For 14 films with (001) faces that contain oxygen we computed the minimum direct gap, ionisation energy and electron affinity at the r2SCAN level in VASP 6.6.1. The results are given in the following table. We took structures that had already been relaxed with PBE.

```
crystal       crystal structure                    film  minimum direct gap (eV)  ionisation energy (eV)  electron affinity (eV)
BaAgO2(001)                   –  9 Å, Ba at the surface                      1.0                    4.31                   3.344
Ag2CO3(001)              P2_1/m                  15.0 Å                      1.2                    6.34                   5.271
GeO2(001)                  Pa-3                   4.8 Å                      1.6                    7.87                   6.319
Ge5S2O8(001)                  –   9 Å, S at the surface                      1.9                    7.24                   5.354
TaNO(001)                P2_1/c                  10.3 Å                      2.2                    7.20                   5.027
TiO2(001)                     –   7 Å, O at the surface                      2.2                    6.51                   4.644
Al4GeO8(001)               C2/m                   7.6 Å                      2.2                    6.92                   4.679
SrO(001)              rock salt                   7.8 Å                      2.8                    3.74                   0.919
SiO2(001)              P4_12_12                   5.3 Å                      3.9                    8.30                   4.372
La4Y2O9(001)               C2/m                   8.8 Å                      4.0                    5.12                   1.139
LaNbO4(001)              I4_1/a                   8.8 Å                      4.4                    7.19                   2.915
AlPO4(001)                 P2_1                   9.0 Å                      4.4                    8.20                   3.889
Li2HIO(001)                Pnma                   6.6 Å                      4.6                    6.28                   1.716
Li2CO3(001)                C2/c                  11.5 Å                      5.9                    6.42                   0.661
```

Crystals with a larger electron affinity tend to have a smaller minimum direct gap, though not in every case. One exception is TaNO(001) compared with BaAgO2(001): TaNO(001) has the larger electron affinity of the two (5.027 eV against 3.344 eV), yet its minimum direct gap is larger (2.2 eV against 1.0 eV). The 3 crystals that contain germanium have a mean minimum direct gap of 1.9 eV, compared with 3.3 eV for the others. Of all the crystals listed, Li2CO3(001) has the largest minimum direct gap at 5.9 eV, while BaAgO2(001) has the smallest at 1.0 eV.